Computed density of states near the Fermi level, elastic constant C44, shear modulus and mean nearest-neighbour distance for crystals that contain scandium

Here we collect density of states near the Fermi level, elastic constant C44, shear modulus and mean nearest-neighbour distance of 6 crystals that contain scandium, each value calculated with AM05 using VASP 6.6.1.

| crystal | structure | DOS within 0.2 eV of the Fermi level (states/eV per atom) | C44 (GPa) | shear modulus (GPa) | mean nearest-neighbour distance (Å) |
|---|---|---|---|---|---|
| ScN | rock salt | 0.03 | 169 | 165.28 | 2.24 |
| ScPt3 | Cu3Au type | 0.67 | 137 | 110.86 | 2.79 |
| ScRu | CsCl type | 0.91 | 48 | 57.29 | 2.74 |
| Mg3Sc | Cu3Au type | 0.90 | 46 | 17.06 | 3.17 |
| ScGa3 | Cu3Au type | 0.43 | 45 | 46.95 | 2.86 |
| ScIn3 | Cu3Au type | 0.49 | 28 | 28.29 | 3.15 |

The shear modulus and the mean nearest-neighbour distance tend to move in opposite directions: a higher shear modulus usually comes with a smaller mean nearest-neighbour distance. Compare ScPt3 with ScRu: the shear modulus of ScPt3 is higher (110.86 GPa against 57.29 GPa), and still its mean nearest-neighbour distance is larger, at 2.79 Å against 2.74 Å. Among these crystals, ScN shows the highest shear modulus (165.28 GPa), while Mg3Sc shows the lowest (17.06 GPa).